The table below lists the maximum zone-centre phonon frequency without LO shift and bulk modulus of 12 crystals that contain aluminium, all calculated with WC in SIESTA 5.4.2.

| crystal | structure | max. phonon at Γ, no LO shift (cm⁻¹) | bulk modulus (GPa) |
|---|---|---|---|
| CaAl2C2 | P2/m | 872.9 | 100 |
| NbAlO4 | P2/c | 835.2 | 208 |
| Ta2Al3Co | R-3m | 563.1 | 186 |
| AlN | rock salt | 469.9 | 259 |
| ZnAlPSe | R3m | 445.4 | 73 |
| AlIn3P4 | P-43m | 397.6 | 71 |
| Al2NiRu | P4/mmm | 391.0 | 197 |
| Al2SbAs | P3m1 | 356.4 | 60 |
| Al2NiAg | R-3m | 327.7 | 129 |
| AlSb | wurtzite | 322.1 | 55 |
| AlGaBi2 | P3m1 | 287.7 | 43 |
| Al2In | CdI2 type | 255.4 | 58 |

Among these crystals, CaAl2C2 has the highest maximum zone-centre phonon frequency without LO shift (872.9 cm⁻¹). The lowest value, 255.4 cm⁻¹, is found for Al2In. As a general pattern, the bulk modulus tends to be higher where the maximum zone-centre phonon frequency without LO shift is higher. Some crystals may not follow it.

Looking closely, CaAl2C2 and AlN do not fit the pattern. The maximum zone-centre phonon frequency without LO shift is 872.9 cm⁻¹ for CaAl2C2 and 469.9 cm⁻¹ for AlN, while the bulk modulus is 100 GPa for CaAl2C2 and 259 GPa for AlN, so the bulk modulus of CaAl2C2 is lower. Compare AlIn3P4 and Al2NiRu: their maximum zone-centre phonon frequency without LO shift is nearly the same (397.6 cm⁻¹ and 391.0 cm⁻¹), but their bulk modulus differs clearly (71 GPa and 197 GPa).